We calculated the density and volume per atom of 16 crystals that contain iron using PET-OMat-S as implemented in UPET 0.3.1. The table below collects the values. The mean atomic mass in the table was not a result of the calculations. It followed directly from the chemical formula.

| crystal | mean atomic mass (u) | density (g/cm³) | volume per atom (Å³) |
|---|---|---|---|
| La4MnFeCo2Si4 (I-42m) | 74.72 | 6.12 | 20.285 |
| FeNi2Pt3 (Pmmm) | 126.41 | 15.48 | 13.564 |
| AlFeNi3Pd3 (P-4m2) | 72.27 | 9.24 | 12.990 |
| CaYFe2O5 (P4/mmm) | 35.63 | 4.70 | 12.598 |
| Fe6NiPd (P4/mmm) | 62.52 | 8.50 | 12.220 |
| FeW (Cmmm) | 119.84 | 14.28 | 13.932 |
| Mn3Fe2RuAs3 (Amm2) | 66.93 | 8.19 | 13.574 |
| Zr2FePt3 (R-3m) | 137.26 | 13.50 | 16.878 |
| La2TiFeO6 (P4/mmm) | 47.75 | 6.49 | 12.211 |
| V2FeAuO7 (C2) | 42.43 | 5.20 | 13.554 |
| Ga4Fe (Im-3m) | 66.95 | 6.42 | 17.310 |
| FeSbO4 (I-4m2) | 40.27 | 5.17 | 12.940 |
| Fe6NiPtB8 (C2) | 42.21 | 8.37 | 8.376 |
| Fe4Co2SiGe (Pmn2_1) | 55.25 | 8.07 | 11.367 |
| MnFe2Co8Pt (Pmm2) | 69.43 | 10.03 | 11.496 |
| In2Fe4Co (R-3m) | 73.14 | 8.68 | 13.997 |

Where the density was higher, the mean atomic mass was usually higher too. A counterexample came from Fe6NiPd and La4MnFeCo2Si4: with 8.50 g/cm³ the density of Fe6NiPd was higher than the 6.12 g/cm³ of La4MnFeCo2Si4, but its mean atomic mass of 62.52 u was lower than 74.72 u. The lower density of La4MnFeCo2Si4 came entirely from how much room its atoms took up: 20.285 Å³ per atom, while Fe6NiPd needed only 12.220 Å³. That outweighed the heavier atoms of La4MnFeCo2Si4, because density is mean atomic mass divided by volume per atom. Averaged over the 4 crystals that contain oxygen, the density came to 5.39 g/cm³. For the others it was 9.74 g/cm³.